## Calculated minimum direct gaps for crystals that contain arsenic

We calculated the minimum direct gaps of 6 crystals that contain arsenic with PBEsol, using Quantum ESPRESSO, and collected the results in the table below. The geometries were taken from an earlier relaxation with r2SCAN. Values of the mean atomic mass were taken from the formula of each crystal rather than from the calculations.

| crystal | mean atomic mass (u) | minimum direct gap (eV) |
|---|---|---|
| AlAs (zinc blende) | 50.95 | 1.88 |
| K3Cu3As2 (R-3m) | 57.22 | 1.24 |
| AlGa2As2P (Pm) | 57.87 | 1.13 |
| Al5Ga3As8 (P3m1) | 58.97 | 0.85 |
| GaAlAs2 (P3m1) | 61.64 | 0.80 |
| AlGa2SbAs2 (Pm) | 73.01 | 0.15 |

The minimum direct gap ranged from 0.15 eV for AlGa2SbAs2 to 1.88 eV for AlAs. The order of the crystals by mean atomic mass was the exact reverse of their order by minimum direct gap.